For this exercise we calculated the maximum atomic spin moments of 10 crystals of three elements with HSE06, using the unnamed plane-wave code, and collected the results in the table. Each crystal structure was first relaxed with PBE, and the calculations started from these geometries. The mean atomic mass in the table is not a result of the calculations. It follows from the formula alone.

```
crystal  structure  max. spin moment of an atom (μB)  mean atomic mass (u)
VBO3          R-3c                             1.606                    22
AlNi2O4     spinel                             1.493                    30
VMnO3          R-3                             4.041                    31
FeCoO3         R3c                             3.966                    33
CuSeO4        Cmcm                             0.801                    34
NbRuO4       I-4m2                             0.646                    43
NbRuO4        Cmmm                             0.726                    43
Mn2PCl          Cm                             4.173                    44
HfFeO3         R-3                             3.507                    56
VPbS3     P6_3/mmc                             1.447                    71
```

For these crystals, the maximum atomic spin moment and the mean atomic mass appear to vary independently of each other. The maximum atomic spin moment is largest for Mn2PCl, at 4.173 μB, and smallest for NbRuO4 (I-4m2), at 0.646 μB.